## Calculated bulk moduli of crystals that contain sulfur

For 15 crystals that contain sulfur, the bulk moduli were calculated with PET-MAD-S 1.6+D3(BJ). The calculations were performed with UPET, and the results are collected in the table. The mean atomic mass depends only on the chemical formula and is therefore not a result of the calculations.

```
crystal            bulk modulus (GPa)  mean atomic mass (u)
Zn3TeSeS (Cm)                      62                  72.5
MgBeHgS3 (P3m1)                    65                  55.0
SrS (rock salt)                    55                  59.8
Zn4Te2SeS (Amm2)                   58                  78.5
Ba7SrZn4S12 (Pm)                   47                  70.6
W2TeS3 (P-3m1)                     59                  98.6
Mg2TeS (P3m1)                      46                  52.1
In2SeS (R3m)                       31                  85.2
In6Te2SeS3 (Cm)                    29                  93.3
SnSeS (P3m1)                       38                  76.6
ScInS2 (R-3m)                      53                  56.0
Rb8Se3S (Pm-3m)                    16                  79.4
Cd4Hg2TeS5 (P3m1)                  56                  94.9
Li2ScBiS4 (C2/m)                   51                  49.5
ZnHgSeS (R3m)                      59                  94.3
```

Within this set, the mean atomic masses and bulk moduli show no evident correlation. Among the crystals in the table, 3 contain mercury. Their mean bulk modulus is 60 GPa, while that of the others is 45 GPa. Of the crystals listed, MgBeHgS3 has the highest bulk modulus (65 GPa) and Rb8Se3S the lowest bulk modulus (16 GPa). Zn4Te2SeS and Rb8Se3S have nearly the same mean atomic mass (78.5 u and 79.4 u), but their bulk moduli differ clearly (58 GPa and 16 GPa).